Crystals of four elements: density and band gap

Using the unnamed code at the r2SCAN level, we have calculated the density and band gap of 12 crystals of four elements, and the table below sets them side by side.

| crystal | density (g/cm³) | band gap (eV) |
|---|---|---|
| Zr2AlRh4Bi (R-3m) | 10.08 | 0.0 |
| HfTi2Mo3N6 (P3m1) | 8.82 | 0.0 |
| SrTi2PbO6 (Pmn2_1) | 6.59 | 2.6 |
| Y2Sc2In3N7 (Imm2) | 6.54 | 1.6 |
| CaTi2PbO6 (I-42m) | 6.23 | 2.2 |
| ZrHfZn2O6 (P4/mmm) | 6.13 | 0.0 |
| AlGa3AsN3 (P3m1) | 5.37 | 0.0 |
| Ba10Al10InBi (Pmm2) | 4.52 | 0.0 |
| Mg3MnZn2O6 (P3m1) | 4.06 | 0.0 |
| Ca4Mg3Ge4Pb (P-43m) | 3.77 | 0.0 |
| Li2Al2TeSe3 (C2) | 3.62 | 3.1 |
| AlBPN (Pmm2) | 3.08 | 0.0 |

Of the crystals in the table, Zr2AlRh4Bi has the highest density, 10.08 g/cm³, and AlBPN the lowest, 3.08 g/cm³. In this table, the density and the band gap show no clear relation to each other. Although the density of CaTi2PbO6, 6.23 g/cm³, is close to that of ZrHfZn2O6, 6.13 g/cm³, the band gap of the two is clearly different: 2.2 eV against 0.0 eV. Splitting the table into the 3 crystals that contain titanium and those that do not, we find mean values of the density of 7.21 g/cm³ and 5.24 g/cm³ respectively.